## Table of longitudinal speed of sound, formation energy and elastic constant C33 for crystals of space group I-4

The table lists the longitudinal speed of sound, formation energy and elastic constant C33 of 12 crystals of space group I-4, calculated with PET-OMat-S in UPET.

| crystal | longitudinal speed of sound (km/s) | formation energy (eV/atom) | C33 (GPa) |
|---|---|---|---|
| Si9Pb | 6.4 | 0.116 | 127.8 |
| Hg2GeSnAs4 | 3.5 | 0.020 | 69.4 |
| Si4SnC5 | 9.7 | -0.029 | 336.2 |
| AlGa4Sb5 | 4.1 | -0.141 | 75.1 |
| ZnAg2SiTe4 | 3.4 | -0.196 | 50.3 |
| GaCuHg2S4 | 3.9 | -0.352 | 77.1 |
| CdCuAgSnSe4 | 3.6 | -0.360 | 59.9 |
| ZnCu2SiSe4 | 4.5 | -0.400 | 86.8 |
| Si5PbN8 | 8.5 | -0.606 | 306.8 |
| ScGaCu2Se4 | 4.1 | -0.710 | 78.4 |
| HfZnCu2S4 | 4.5 | -0.796 | 95.2 |
| MgZnCd2S4 | 4.7 | -0.878 | 73.7 |

The formation energy is highest for Si9Pb, at 0.116 eV/atom, and lowest for MgZnCd2S4, at -0.878 eV/atom. The formation energy does not follow the longitudinal speed of sound in any clear way here. For the 3 crystals that contain sulfur, the mean formation energy is -0.675 eV/atom, compared with -0.256 eV/atom for the others.